For 10 crystals that contain lithium, the minimum direct gap and effective electron mass were calculated with revPBE using GPAW 26.7.0. The values are given below. All structures were relaxed with PBEsol before these calculations were carried out.

| crystal | minimum direct gap (eV) | electron mass (mₑ) |
|---|---|---|
| Li2SO4 (Cmcm) | 6.832 | 0.673 |
| LiAsP3HO10 (C2) | 4.433 | 0.795 |
| Na6LiAuS4 (C2/m) | 3.005 | 0.447 |
| Na6LiCuS4 (C2/m) | 2.578 | 0.369 |
| Li3AgH8N4 (I-4) | 2.308 | 0.533 |
| Li2TeO4 (Cmcm) | 2.210 | 0.578 |
| LiHgPO4 (Pnma) | 1.857 | 0.437 |
| LiTl2BiCl6 (P4/mmm) | 1.598 | 0.202 |
| K2LiBiCl6 (P4/mmm) | 1.582 | 0.214 |
| Rb2LiBiCl6 (P4/mmm) | 1.578 | 0.221 |

Where a crystal has a larger effective electron mass than another, its minimum direct gap is in most cases larger as well. An exception is found for Li2TeO4 and Na6LiAuS4: Li2TeO4 has the larger effective electron mass of the two (0.578 mₑ against 0.447 mₑ), yet its minimum direct gap is smaller (2.210 eV against 3.005 eV). A mean effective electron mass of 0.212 mₑ is obtained for the 3 crystals that contain chlorine, compared with 0.547 mₑ for the others.